Calculated elastic constant C13 and density of crystals that contain tin

Calculations with PET-OMAD-S in UPET were carried out for 13 crystals that contain tin. The table gives the resulting elastic constant C13 and density.

```
crystal     structure  C13 (GPa)  density (g/cm³)
HgSnAsN           R3m       68.2            7.994
Cu2ZnSnS4       I-42m       65.4            4.703
In2AuSn2       I4/mmm       48.8            9.233
YGaSn           P-62m       47.5            6.762
CdSnAs2         I-42d       43.3            5.649
Si2Ge2Sn          R3m       43.2            4.520
CaSnBi2        P4/mmm       39.7            8.407
La2Sc2SiSn       I4mm       38.9            5.427
Sn2SbCl         P-6m2       36.1            5.565
HgSnAsN          P3m1       34.5            7.664
GeSnPb4          P3m1       23.3            7.652
Sn3P4          P6_3/m       22.4            3.988
Rb2HgSnTe4      I-42m        8.2            5.930
```

The highest density in the table belongs to In2AuSn2 (9.233 g/cm³), the lowest to Sn3P4 (3.988 g/cm³). For the crystals listed, the density gives no reliable indication of the elastic constant C13.